# Crystals of space group I-4 that contain oxygen: minimum direct gap and effective hole mass

For 6 crystals of space group I-4 that contain oxygen I computed the minimum direct gap and effective hole mass with r2SCAN in VASP, and the results are collected in the table below. The geometries used here come from an earlier relaxation with PBE. The mean atomic mass column comes straight from the chemical formula rather than from the calculations.

| crystal | minimum direct gap (eV) | hole mass (mₑ) | mean atomic mass (u) |
|---|---|---|---|
| LiCdPO4 | 4.263 | 3.9 | 31 |
| Hf2VAlO8 | 2.046 | 3.0 | 47 |
| SrCaWMoO8 | 4.064 | 2.5 | 45 |
| ZrHfTiGeO8 | 3.866 | 2.2 | 43 |
| TiSiO4 | 4.634 | 1.7 | 23 |
| ZrHfSiGeO8 | 4.754 | 1.6 | 42 |

The mean atomic mass and the minimum direct gap broadly run against each other here: where the first is higher, the second is usually smaller. One pair that goes against the trend is SrCaWMoO8 and ZrHfTiGeO8. The mean atomic mass is 45 u for SrCaWMoO8 and 43 u for ZrHfTiGeO8, while the minimum direct gap is 4.064 eV and 3.866 eV, so the minimum direct gap of SrCaWMoO8 is larger despite its higher mean atomic mass. The minimum direct gap is largest for ZrHfSiGeO8, at 4.754 eV, and smallest for Hf2VAlO8, at 2.046 eV.